### Density, formation energy and mean nearest-neighbour distance of crystals that contain gallium

We calculated the density, formation energy and mean nearest-neighbour distance for 9 crystals that contain gallium, using LDA in SIESTA, and collected the results in the table that follows. We didn't calculate the mean atomic mass. You can read it off the chemical formula.

| crystal | density (g/cm³) | mean atomic mass (u) | formation energy (eV/atom) | mean nearest-neighbour distance (Å) |
|---|---|---|---|---|
| Ga5SbTe7Se2 (P3m1) | 6.62 | 101.4 | -0.211 | 2.7712 |
| Ga2PN (Cm) | 5.06 | 46.1 | -0.491 | 2.0508 |
| Ga4Bi3Sb (P-43m) | 7.01 | 128.4 | 0.006 | 2.6828 |
| AlGa2InSbAs3 (Cm) | 5.15 | 78.5 | -0.244 | 2.4922 |
| Ga4InSb3P2 (Imm2) | 5.32 | 82.1 | -0.159 | 2.4642 |
| Ga5SbAs4 (R3m) | 5.40 | 77.0 | -0.274 | 2.4608 |
| GaIn5N6 (P3m1) | 6.90 | 60.7 | -0.445 | 2.0903 |
| Al2Ga2Sb3P (Pm) | 4.68 | 73.7 | -0.189 | 2.5012 |
| Na3Al3Ga2N6 (P-6) | 3.73 | 26.7 | -0.557 | 1.9300 |

Of all the crystals here, the formation energy is highest for Ga4Bi3Sb (0.006 eV/atom) and lowest for Na3Al3Ga2N6 (-0.557 eV/atom). Looking across the table, a higher mean atomic mass tends to come with a higher formation energy. The tendency does not hold for every pair. AlGa2InSbAs3 has the higher mean atomic mass (78.5 u against 73.7 u for Al2Ga2Sb3P), yet its formation energy of -0.244 eV/atom is lower than that of Al2Ga2Sb3P, at -0.189 eV/atom. Keep in mind that LDA usually underestimates volumes slightly, so the densities it gives are slightly too high.